## Table: band gap, effective electron mass and effective hole mass of crystals of space group Pm

Using VASP at the mBJ level, we calculated the band gap, effective electron mass and effective hole mass of 10 crystals of space group Pm. The values are listed below. Structural relaxation was done beforehand, with PBE.

| crystal | band gap (eV) | electron mass (mₑ) | hole mass (mₑ) |
|---|---|---|---|
| Ga4SbAs2P | 0.546 | 0.1 | 0.16 |
| AlIn5P6 | 1.675 | 0.1 | 0.27 |
| Al2Ga2AsP3 | 2.154 | 0.4 | 0.31 |
| Cd5HgTe2SeS3 | 1.171 | 0.2 | 0.40 |
| Cd5HgSe3S3 | 1.654 | 0.2 | 0.41 |
| Mg3Zn4CdSe8 | 2.818 | 0.2 | 0.59 |
| Mg3Zn4CdS8 | 3.728 | 0.3 | 0.85 |
| YGa2BN4 | 2.136 | 0.3 | 1.24 |
| YAlGa2N4 | 2.504 | 0.3 | 1.74 |
| ZrSi2GeO8 | 2.729 | 0.9 | 2.00 |

There is a general tendency for the effective hole mass to rise with the effective electron mass: a larger effective electron mass mostly goes with a larger effective hole mass. Compare Al2Ga2AsP3 with Mg3Zn4CdSe8: Al2Ga2AsP3 has the larger effective electron mass (0.4 mₑ against 0.2 mₑ) but the smaller effective hole mass (0.31 mₑ against 0.59 mₑ). The effective hole mass ranges from 0.16 mₑ for Ga4SbAs2P to 2.00 mₑ for ZrSi2GeO8.

Not all of these crystals are necessarily obtainable in practice. Some exist only on paper, and calculations like these cannot settle the question.